MS1 calculations in VASP gave the mean nearest-neighbour distance, density and band gap listed here for 12 crystals that contain germanium.

```
crystal             mean nearest-neighbour distance (Å)  density (g/cm³)  band gap (eV)
GeSn (P-6m2)                                      2.633              5.4           0.00
Ir3Ge (I4/mcm)                                    2.503             19.4           0.00
TaGe (rock salt)                                  2.594             12.1           0.00
Ca6SiGeO2 (P4/mmm)                                2.569              2.9           0.36
Zr2HfGeS8 (C222)                                  2.455              3.9           0.95
Si9Ge (I-4)                                       2.363              2.6           1.13
GeSn3O8 (Pmmm)                                    2.002              6.6           1.23
Cd2SiGeP4 (I-4)                                   2.347              4.2           1.80
Ti3GeO8 (Pmmm)                                    1.937              4.6           1.86
Hf3GeO8 (Pmmm)                                    2.015              8.6           2.02
GeO2 (rutile)                                     1.877              6.2           2.17
Si3GeO8 (Pmmm)                                    1.784              4.8           4.69
```

The largest mean nearest-neighbour distance was found for GeSn, at 2.633 Å. The smallest mean nearest-neighbour distance was that of Si3GeO8, at 1.784 Å. In most pairs of crystals, the one with the larger band gap had the smaller mean nearest-neighbour distance. Against this tendency, Ca6SiGeO2 had a larger band gap than Ir3Ge (0.36 eV and 0.00 eV) but a larger mean nearest-neighbour distance (2.569 Å and 2.503 Å).